Calculated with HSE06 in the unnamed plane-wave code, the volume per atom and maximum atomic spin moment of 15 crystals that contain cobalt are collected in the table below.

| crystal | volume per atom (Å³) | max. spin moment of an atom (μB) |
|---|---|---|
| FeCoNi4Pt3 (Cm) | 13.10 | 3.6 |
| Al2InFe3Co6 (Immm) | 12.45 | 3.3 |
| Co2As2O7 (C2/m) | 12.01 | 2.7 |
| SrCoGe2O6 (C2/c) | 12.66 | 2.7 |
| ZrCoO3 (R-3) | 11.63 | 2.7 |
| InCoAgSe3 (Cm) | 26.26 | 2.6 |
| CoPt3 (Cu3Au type) | 14.62 | 2.5 |
| V2Co4Si3Ge (Amm2) | 12.89 | 2.3 |
| CoNi (CsCl type) | 11.49 | 2.2 |
| CoAg3 (Cu3Au type) | 16.65 | 2.1 |
| CoW (CsCl type) | 13.58 | 2.0 |
| CoRu5Sn6 (C2/m) | 19.30 | 2.0 |
| Hf3VCo4 (Im-3m) | 15.48 | 1.7 |
| Ti2CoW (P4/mmm) | 14.88 | 1.6 |
| CoSi (CsCl type) | 10.49 | 1.1 |

In this set, knowing the maximum atomic spin moment of a crystal says little about its volume per atom.